Crystals that contain bromine: volume per atom and density

The table lists volume per atom and density for 11 crystals that contain bromine, calculated with PBE in the unnamed plane-wave code. The mean atomic mass follows directly from the composition and is not a calculation result.

```
crystal            volume per atom (Å³)  mean atomic mass (u)  density (g/cm³)
K3Br (Cu3Au type)                 51.91                  49.3              1.6
KBeBr (P4/nmm)                    47.72                  42.7              1.5
SiBr5 (P-43m)                     45.08                  71.3              2.6
RbBr (I4mm)                       43.18                  82.7              3.2
SbBr (P6/mmm)                     30.15                 100.8              5.6
Sn3Br (P6/mmm)                    29.78                 109.0              6.1
SrBr3 (P4/mmm)                    29.55                  81.8              4.6
WBrF4 (Cmmm)                      26.76                  56.6              3.5
Hf3Br (Im-3m)                     23.57                 153.8             10.8
LiBr (NiAs type)                  20.86                  43.4              3.5
RuBrF2 (P4mm)                     17.68                  54.7              5.1
```

The volume per atom ranges from 17.68 Å³ for RuBrF2 to 51.91 Å³ for K3Br. Crystals with a larger volume per atom tend to have a lower density. Compared with LiBr, Sn3Br has a larger volume per atom (29.78 Å³ against 20.86 Å³) but a higher density (6.1 g/cm³ against 3.5 g/cm³), contrary to the tendency. Sn3Br has the larger volume per atom, yet it is the denser of the two. The reason is its heavier atoms: the mean atomic mass is 109.0 u for Sn3Br against 43.4 u for LiBr, and density is mean atomic mass divided by volume per atom.